## Table: volume per atom and density for crystals of space group I4_122

The table holds 6 crystals of space group I4_122. It lists their volume per atom and density. VASP was used to compute these with PBEsol. The mean atomic mass is listed for reference. It was not computed. It is fixed by the formula.

```
crystal,volume per atom (Å³),density (g/cm³),mean atomic mass (u)
CdBi2,33.291,8.8,176.8
HgAs2,25.281,7.7,116.8
PdPtS2,18.335,8.3,91.4
CdAs2,24.668,5.9,87.4
CdP2,21.708,4.4,58.1
ZnP2,18.015,3.9,42.4
```

Now compare volume per atom and mean atomic mass. Crystals with a larger volume per atom mostly have a higher mean atomic mass as well. This is a tendency, not a strict rule. Here is a case that breaks the rule. CdAs2 has a volume per atom of 24.668 Å³, PdPtS2 one of 18.335 Å³. So the volume per atom is larger for CdAs2. Its mean atomic mass is 87.4 u, though, and that is lower than 91.4 u for PdPtS2. Which crystal has the largest volume per atom? It is CdBi2, at 33.291 Å³. The smallest belongs to ZnP2, at 18.015 Å³. In this table, 3 crystals contain cadmium. Their mean volume per atom is 26.556 Å³. The remaining crystals average 20.544 Å³.